Table of ionisation energy, minimum direct gap and mean nearest-neighbour distance: films that contain scandium

Here you will find 12 films that contain scandium together with their ionisation energy, minimum direct gap and mean nearest-neighbour distance. Every value comes from a PBEsol calculation run in VASP.

| crystal | crystal structure | film | ionisation energy (eV) | minimum direct gap (eV) | mean nearest-neighbour distance (Å) |
|---|---|---|---|---|---|
| YScInN3(001) | – | 10 Å, Y at the surface | 2.90 | 0.552 | 2.2068 |
| ScN(001) | rock salt | 4.5 Å | 3.36 | 0.368 | 2.1185 |
| Y2ScInN4(11-20) | R-3m | 5.0 Å | 3.37 | 0.296 | 2.1685 |
| Sc4AlN5(010) | Immm | 8.9 Å | 3.70 | 0.251 | 2.1389 |
| Sc3AlInN5(110) | I4mm | 6.7 Å | 3.90 | 0.959 | 2.1124 |
| Sc2InN3(010) | Immm | 4.5 Å | 4.17 | 1.587 | 2.1860 |
| ScGaN2(11-20) | P3m1 | 10.1 Å | 4.39 | 1.948 | 1.9459 |
| ScInCu2O4(010) | C2/m | 8.1 Å | 4.43 | 0.826 | 1.8827 |
| Sc2Al3Ga5N10(11-20) | – | 8 Å, Sc at the surface | 4.47 | 2.097 | 1.9000 |
| ScTlSe2(11-20) | R-3m | 7.8 Å | 4.80 | 1.502 | 2.7132 |
| Li2ScBiS4(010) | C2/m | 9.4 Å | 5.12 | 1.365 | 2.4770 |
| ScAlO3(11-20) | R3c | 7.6 Å | 6.59 | 3.698 | 1.8963 |

Among the crystals in the table, ScAlO3(11-20) has the largest minimum direct gap at 3.698 eV, and Sc4AlN5(010) has the smallest at 0.251 eV. Looking at minimum direct gap and ionisation energy side by side, most crystals with a larger minimum direct gap also show a higher ionisation energy. The trend does not hold for YScInN3(001) and Sc4AlN5(010). YScInN3(001) has a larger minimum direct gap than Sc4AlN5(010) (0.552 eV and 0.251 eV). Its ionisation energy of 2.90 eV is still lower than the 3.70 eV of Sc4AlN5(010).